For 18 crystals that contain arsenic, I calculated the formation energy, mean nearest-neighbour distance and density with LDA in SIESTA 5.4.2. The results are in the table below.

| crystal | structure | formation energy (eV/atom) | mean nearest-neighbour distance (Å) | density (g/cm³) |
|---|---|---|---|---|
| Al2Ga2AsN3 | Cm | -0.85 | 1.9841 | 4.9 |
| AlBAs2 | Cm | 0.11 | 2.1427 | 4.2 |
| GaIn5As4N2 | P1 | -0.22 | 2.2459 | 6.1 |
| In4SbAsN2 | Pmm2 | 0.02 | 2.3401 | 6.4 |
| Al5AsP4 | R3m | -0.59 | 2.3644 | 2.7 |
| ZnPbAsP | I2_12_12_1 | 0.07 | 2.4434 | 6.4 |
| ZrCoAs | half-Heusler | -0.97 | 2.4857 | 7.9 |
| CdSiSbAs | I2_12_12_1 | 0.04 | 2.4967 | 5.3 |
| In5AsP4 | R3m | -0.20 | 2.5404 | 5.0 |
| TaNbMo2As8 | P1 | -0.40 | 2.5706 | 8.6 |
| In3As2P | C222 | -0.22 | 2.5759 | 5.4 |
| In4As3P | I-42m | -0.22 | 2.5770 | 5.5 |
| Ga2In4Sb3As3 | P-4m2 | -0.15 | 2.6138 | 5.7 |
| AlIn4Sb3As2 | R3m | -0.14 | 2.6658 | 5.5 |
| RbCd2AsSe | I-4m2 | -0.37 | 2.7107 | 4.8 |
| AlIn2As3 | P-3m1 | -0.15 | 2.7218 | 6.4 |
| Na5Cd2As3 | I4/mmm | -0.37 | 2.8703 | 4.2 |
| TlAs | CsCl type | 0.28 | 3.1141 | 10.0 |

The mean nearest-neighbour distance ranges from 1.9841 Å for Al2Ga2AsN3 to 3.1141 Å for TlAs. As far as this table shows, the density gives no clear indication of the mean nearest-neighbour distance.